# Density, longitudinal speed of sound and volume per atom of crystals of space group Pm-3m

The table below holds 12 crystals of space group Pm-3m. Its columns give the density, longitudinal speed of sound and volume per atom. The values come from calculations with LDA in SIESTA.

```
crystal   density (g/cm³)  longitudinal speed of sound (km/s)  volume per atom (Å³)
Pb4TeSe3            8.408                                 3.4                 29.46
CaSn3Te4            6.089                                 3.8                 30.90
Ba3SrCl8            3.695                                 4.1                 29.33
Na4H3I              2.179                                 4.3                 21.14
BaSr3Cl8            3.452                                 4.3                 27.41
Sr3PbS4             4.807                                 4.7                 25.83
Ba3SrF8             5.107                                 4.8                 17.65
CaMg3Se4            4.189                                 5.4                 21.25
Mg8SiGe3            2.897                                 6.5                 21.04
Hf3TaC4            13.710                                 6.5                 11.57
Mg8Si3Ge            2.325                                 7.3                 20.91
Zr3HfN4             9.125                                 7.5                 11.56
```

The range of the longitudinal speed of sound runs from 3.4 km/s for Pb4TeSe3 to 7.5 km/s for Zr3HfN4. A larger volume per atom usually means a lower longitudinal speed of sound in this table. The link is a tendency, not an exact one.

Mg8SiGe3 and Ba3SrF8 do not fit the tendency. Mg8SiGe3 has a larger volume per atom (21.04 Å³, against 17.65 Å³ for Ba3SrF8). Its longitudinal speed of sound is higher all the same (6.5 km/s, against 4.8 km/s). Compare CaMg3Se4 with Mg8Si3Ge. The volume per atom is almost equal, 21.25 Å³ against 20.91 Å³. The longitudinal speed of sound, however, is 5.4 km/s against 7.3 km/s.